Calculated band gaps of crystals of space group Cm that contain nitrogen

Below are 10 crystals of space group Cm that contain nitrogen with their band gaps, calculated with AM05 using SIESTA 5.4.2. The structures come from an earlier relaxation with PBE. The mean atomic mass is not a calculated result. It follows from the formula.

| crystal | band gap (eV) | mean atomic mass (u) |
|---|---|---|
| WMoN2 | 0.00 | 76.95 |
| In8AsN7 | 0.00 | 68.22 |
| Al2W3MoN6 | 0.00 | 65.46 |
| AlWN2 | 0.00 | 59.71 |
| AlGa2In3N6 | 0.61 | 49.58 |
| AlGaIn2N4 | 0.79 | 47.80 |
| AlGa4InN6 | 1.59 | 42.06 |
| Sc3AlGa2N6 | 2.45 | 32.11 |
| GaAl3N4 | 3.43 | 25.84 |
| ScAlN2 | 2.96 | 24.99 |

The mean band gap is 0.00 eV among the 3 crystals that contain tungsten and 1.69 eV among the others. Ordering the crystals by rising mean atomic mass puts them roughly in order of falling band gap. GaAl3N4 and ScAlN2 are an exception. GaAl3N4 has a higher mean atomic mass than ScAlN2 (25.84 u and 24.99 u), but a larger band gap (3.43 eV and 2.96 eV).